### Crystals that contain iron and their calculated elastic constant C11 and volume per atom

For 14 crystals that contain iron we calculated the elastic constant C11 and volume per atom with SevenNet-l3i5 in SevenNet, and the table collects the results.

```
crystal     structure  C11 (GPa)  volume per atom (Å³)
FeCo4Ni3        P-6m2     289.66                 10.88
FeCo3Si4           R3     308.74                 10.91
FeCoNi2         F-43m     123.52                 10.97
Fe3Co4Ni        P-6m2     280.61                 11.27
MnAlFe2       Heusler     217.27                 11.46
CaFe2PbO6      P4/mmm     187.42                 11.74
AlInFe2Co4     P4/nmm     315.59                 12.48
FeNiPt           P3m1     305.11                 12.65
TaAlFe2       Heusler     327.27                 12.88
ZnFe2Ru       Heusler     153.48                 12.95
TiFeNi3Pd3      P-4m2     231.63                 13.23
Mn3Fe3Sn2       P-6m2     226.57                 13.70
ZrFeP           P-62m     273.76                 14.22
Fe2IrSn         F-43m     220.94                 14.58
```

- If you scan the elastic constant C11 column, the top value belongs to TaAlFe2 with 327.27 GPa and the bottom value to FeCoNi2 with 123.52 GPa.
- The elastic constant C11 and the volume per atom seem unrelated for these crystals, at least in any way the table makes clear.
- MnAlFe2 (217.27 GPa) and Fe2IrSn (220.94 GPa) are close in elastic constant C11. In volume per atom they are clearly apart, at 11.46 Å³ and 14.58 Å³.

These results say nothing about whether every crystal here can be made. Some are known only on paper.